For 15 crystals of three elements the volume per atom and heat capacity at 300 K were computed with PET-OMAD-S, using UPET, and the results are listed below.

```
crystal,volume per atom (Å³),isobaric heat capacity at 300 K (J/(K·mol of atoms))
SrPb3S4 (Pm-3m),25.959,25.05
KNa3O2 (Pn-3m),16.284,23.85
Li2SiO3 (Cmc2_1),9.812,16.85
ZrSiS (P4/nmm),16.564,22.17
Y2TlAg (Heusler),24.574,25.17
Sc2AgRh (P4/mmm),17.538,24.29
FeAsS (P2_1/c),13.907,21.48
Li4SeS (P4/mmm),16.253,22.18
Zn4S3O (P-43m),17.123,22.20
AlMoB (Cmcm),11.462,19.44
MgCdO2 (P4/mmm),11.554,22.16
Be4Te3S (P-43m),19.968,20.39
TiPtSi (Pnma),14.537,22.52
SrCaF4 (P4/mmm),14.572,23.05
Al2CoRu (P4/mmm),12.268,22.13
```

In most cases, a crystal whose volume per atom is larger also has a heat capacity at 300 K that is higher. Be4Te3S and TiPtSi are a case where the trend breaks. Although Be4Te3S has the larger volume per atom, at 19.968 Å³ versus 14.537 Å³, its heat capacity at 300 K is lower, at 20.39 J/(K·mol of atoms) versus 22.52 J/(K·mol of atoms). The 3 crystals that contain silicon have a mean heat capacity at 300 K of 20.51 J/(K·mol of atoms), while the rest average 22.62 J/(K·mol of atoms).